## Crystals that contain selenium: calculated density and volume per atom

Using VASP at the HSE06 level, we have calculated the density and volume per atom of 9 crystals that contain selenium. The results are collected in the table below. Unlike the other columns, the mean atomic mass is determined by the formula and not by calculation.

```
crystal                     density (g/cm³)  volume per atom (Å³)  mean atomic mass (u)
MgSe (zinc blende)                      3.3                 26.25                  51.6
Ga4SiGeSe2 (I-4)                        4.7                 23.67                  67.2
Pt4Se3S (P-1)                          11.5                 18.94                 131.2
SnSe (rock salt)                        6.1                 27.11                  98.8
Au2HgSiSe4 (I-42m)                      7.7                 25.43                 117.3
CaSnSe2 (P4/mmm)                        4.9                 26.80                  79.2
AlAgSeS (I2_12_12_1)                    4.4                 22.97                  61.5
SrSnSe3 (cubic perovskite)              5.1                 29.11                  88.6
AlGaTeSeS (Cc)                          4.0                 27.59                  67.1
```

Comparison of the volume per atom with the density reveals no consistent trend across these crystals. By definition, the density is the ratio of mean atomic mass to volume per atom. When these are given in u and Å³, the conversion factor to g/cm³ is 1.6605. SrSnSe3 shows the largest volume per atom of the set (29.11 Å³). At the other end lies Pt4Se3S, with 18.94 Å³. The 3 crystals that contain tin have a mean volume per atom of 27.67 Å³, compared with 24.14 Å³ for the remainder.